Calculated Fermi velocity, c-axis Drude plasma energy and product of resistivity and mean free path for crystals of space group P-6m2

9 crystals of space group P-6m2 were calculated with PBEsol in the unnamed code. The table gives their Fermi velocity, c-axis Drude plasma energy and product of resistivity and mean free path.

| crystal | mean Fermi velocity (×10⁵ m/s) | c-axis Drude plasma energy (eV) | resistivity × mean free path (×10⁻¹⁶ Ω m²) |
|---|---|---|---|
| NbWC2 | 3.720 | 2.86 | 10.53 |
| SrAlSi | 5.790 | 3.30 | 18.40 |
| HfTaCu2 | 2.920 | 4.45 | 10.10 |
| W2SiB | 3.848 | 5.50 | 10.09 |
| TaNbSi2 | 4.018 | 5.57 | 10.49 |
| InAg2Sb | 9.369 | 5.58 | 12.48 |
| Ag3Ir | 4.867 | 5.64 | 8.49 |
| InAu2Sb | 9.601 | 5.74 | 12.60 |
| InCu2Sb | 10.045 | 5.96 | 11.09 |

The Fermi velocity ranges from 2.920 ×10⁵ m/s for HfTaCu2 to 10.045 ×10⁵ m/s for InCu2Sb. Where the Fermi velocity is higher, the c-axis Drude plasma energy is usually higher too. SrAlSi and W2SiB go against this: SrAlSi has the higher Fermi velocity (5.790 ×10⁵ m/s against 3.848 ×10⁵ m/s), yet its c-axis Drude plasma energy is lower, 3.30 eV against 5.50 eV.